### A table of minimum direct gaps for crystals of space group P4/mmm

For 9 crystals of space group P4/mmm we calculated the minimum direct gaps with optB86b-vdW, using VASP 6.6.1, and the results are collected in the table below. Each structure was first relaxed with PBEsol, and these calculations started from the result. The mean atomic mass needs no calculation, as it follows from the formula alone.

| crystal | mean atomic mass (u) | minimum direct gap (eV) |
|---|---|---|
| CaSn2PbO6 | 58 | 1.643 |
| CaZr2PbO6 | 53 | 3.422 |
| ScPb2BiO6 | 76 | 0.177 |
| Sr2ZrTiO6 | 41 | 2.068 |
| Pb4Se3S | 137 | 0.180 |
| Ba2GeSnO6 | 56 | 0.574 |
| ScAlBi2O6 | 59 | 1.066 |
| ScNbPb2O6 | 65 | 1.390 |
| ScTaPb2O6 | 74 | 2.054 |

The minimum direct gap tends to run against the mean atomic mass, being smaller for most crystals whose mean atomic mass is higher. ScTaPb2O6 and Ba2GeSnO6 run against this tendency. Although the mean atomic mass of ScTaPb2O6 is higher, 74 u as against 56 u, its minimum direct gap (2.054 eV) is larger than that of Ba2GeSnO6 (0.574 eV). Calculations of this kind leave open whether every crystal here can be made, and some of them exist only on paper.